Ionisation energy and band gap for a set of films with (11-20) faces

The table below lists the ionisation energy and band gap of 14 films with (11-20) faces, all calculated with HSE06@PBE in GPAW. The geometries used here come from an earlier relaxation with PBE.

| crystal | crystal structure | film | ionisation energy (eV) | band gap (eV) |
|---|---|---|---|---|
| Si5Ge(11-20) | P3m1 | 7.8 Å, H-capped | 5.108 | 1.9 |
| AlGaSbAs(11-20) | R3m | 8.4 Å | 5.185 | 1.4 |
| Y2O3(11-20) | P-3m1 | 9.2 Å | 5.445 | 4.1 |
| Ca3Se2S(11-20) | P-6m2 | 8.2 Å | 5.478 | 3.3 |
| CdTe(11-20) | wurtzite | 11.6 Å | 5.803 | 2.0 |
| AlBN2(11-20) | – | 7 Å, N at the surface | 5.827 | 3.7 |
| BaHgO2(11-20) | R-3m | 4.2 Å | 5.848 | 4.2 |
| InP(11-20) | wurtzite | 6.3 Å | 5.874 | 1.9 |
| YBiO3(11-20) | P3m1 | 3.8 Å | 6.462 | 4.7 |
| MgO(11-20) | P6_3/mmc | 5.3 Å | 6.636 | 4.5 |
| Zn2SeS(11-20) | R3m | 3.9 Å | 6.759 | 3.6 |
| ZnS(11-20) | P6_3mc | 9.6 Å | 6.969 | 3.6 |
| LiAlO2(11-20) | R-3m | 8.5 Å | 7.215 | 5.2 |
| BN(11-20) | wurtzite | 5.1 Å | 7.475 | 5.4 |

The highest ionisation energy in the table belongs to BN(11-20), at 7.475 eV, and the lowest to Si5Ge(11-20), at 5.108 eV. The ionisation energy and the band gap tend to rise together: a higher ionisation energy mostly goes with a larger band gap. One case running against this is InP(11-20), whose ionisation energy (5.874 eV) exceeds that of Y2O3(11-20) (5.445 eV) while its band gap (1.9 eV) is smaller than that of Y2O3(11-20) (4.1 eV). Compare CdTe(11-20) and BaHgO2(11-20): their ionisation energies are almost equal, at 5.803 eV and 5.848 eV, whereas their band gaps differ markedly, at 2.0 eV and 4.2 eV.